The table lists the formation energy and density of states near the Fermi level of 15 crystals of space group P4/nmm, calculated with r2SCAN in the unnamed plane-wave code.

```
crystal,formation energy (eV/atom),DOS within 0.2 eV of the Fermi level (states/eV per atom)
ZrCoGe2,-0.51,0.44
ThNi2P2,-1.08,0.42
VAu,-0.06,0.61
BaIrGe,-0.67,0.63
Sc2Sb,-0.91,0.85
Cu2Ag3,0.04,0.27
LaNiBN,-1.04,0.43
LaPt2Si2,-1.19,0.47
ThPb2,-0.30,0.61
ZrVN,-1.36,0.38
BaAl2,-0.29,0.25
NbSiC,-0.11,0.44
ZrWN,-0.23,0.89
InCu2,0.04,0.36
NaSnP,-0.08,0.46
```

The density of states near the Fermi level ranges from 0.25 states/eV per atom for BaAl2 to 0.89 states/eV per atom for ZrWN. The values show no systematic dependence of the formation energy on the density of states near the Fermi level.